Every value in the table below is a calculated one: GPAW was used with PBE to obtain the effective hole mass and band gap of 12 crystals that contain arsenic. Before these calculations, the structures had been relaxed with another method, PBEsol.

| crystal | structure | hole mass (mₑ) | band gap (eV) |
|---|---|---|---|
| Ag6AsPS8 | Pm | 0.855 | 0.58 |
| TaCu3As2I2 | Cc | 0.567 | 0.46 |
| AlAgAs2P2 | C2 | 0.553 | 0.97 |
| Al5InAs6 | Pmm2 | 0.374 | 1.29 |
| TlAsI4 | Cmmm | 0.269 | 0.31 |
| AlGa2AsP2 | Cm | 0.224 | 1.49 |
| Ga4AsP3 | Amm2 | 0.212 | 1.39 |
| Al3Ga3As4P2 | P3m1 | 0.207 | 1.11 |
| Al2Ga2SbAs2P | Cm | 0.172 | 0.60 |
| Ga4In2As3P3 | P1 | 0.119 | 0.69 |
| AlGa2SbAs2 | C2 | 0.110 | 0.60 |
| AlGaInAs3 | Cm | 0.108 | 0.62 |

The band gap is largest for AlGa2AsP2 (1.49 eV) and smallest for TlAsI4 (0.31 eV). We looked for a connection between band gap and effective hole mass in these data but found none that is clear.

Calculations of this kind do not tell us whether all of these crystals can actually be made, and some of them exist only on paper.